## Electron affinity, minimum direct gap and ionisation energy for a set of films that contain oxygen

The table lists the electron affinity, minimum direct gap and ionisation energy of 11 films that contain oxygen, calculated with LDA in GPAW 26.7.0. Input structures were relaxed with r2SCAN in a separate step.

```
crystal,crystal structure,film,electron affinity (eV),minimum direct gap (eV),ionisation energy (eV)
Zn2AgBO4(100),I-42m,7.1 Å,6.084,0.745,6.8
BaSrO2(11-20),P-6m2,9.1 Å,1.436,1.024,2.5
HfSnO4(100),Cmmm,6.8 Å,6.246,1.779,8.0
ZrSO(100),P4/nmm,7.2 Å,4.409,1.837,6.2
MgGeO2(001),Pnma,10.1 Å,3.919,1.963,5.7
BaO(001),rock salt,13.7 Å,1.461,2.060,3.5
SiO2(100),C222_1,13.0 Å,4.647,2.126,6.8
GeO2(100),rutile,6.6 Å,6.370,2.379,8.7
GeSnO4(100),P-42_1m,4.6 Å,6.060,2.570,8.5
MgO(11-20),wurtzite,13.2 Å,2.912,3.090,6.0
BaWO4(001),I4_1/a,12.5 Å,2.813,4.305,7.1
```

The largest electron affinity is found for GeO2(100), the smallest electron affinity for BaSrO2(11-20). Crystals with a higher ionisation energy tend to have a larger electron affinity.

Compared with ZrSO(100), BaWO4(001) has a higher ionisation energy (7.1 eV against 6.2 eV), while its electron affinity is smaller (2.813 eV against 4.409 eV). Crystals that contain barium (3 in total) show a mean electron affinity of 1.903 eV, compared with 5.081 eV for the others.